# Crystals of the CsCl type: calculated lattice parameter a and Fermi velocity

This table reports calculated lattice parameter a and Fermi velocity for 11 crystals of the CsCl type. The calculations used vdW-DF-C09 in SIESTA 5.4.2.

```
crystal   a (Å)  mean Fermi velocity (×10⁵ m/s)
ScAg     3.3737                            4.54
RhW      3.1079                            4.05
LaZn     3.6780                            4.67
AgSn     3.5099                           12.24
LaAg     3.7190                            4.81
MgRh     3.0980                            6.14
InRh     3.2125                            3.99
AlIr     3.0038                            4.42
WMo      3.1512                            6.44
LaCu     3.5513                            4.83
LaAu     3.6828                            6.07
```

No clear relation between Fermi velocity and lattice parameter a is apparent in this table. The Fermi velocity of AgSn, 12.24 ×10⁵ m/s, is the highest Fermi velocity in the set. At the other end lies InRh, with 3.99 ×10⁵ m/s.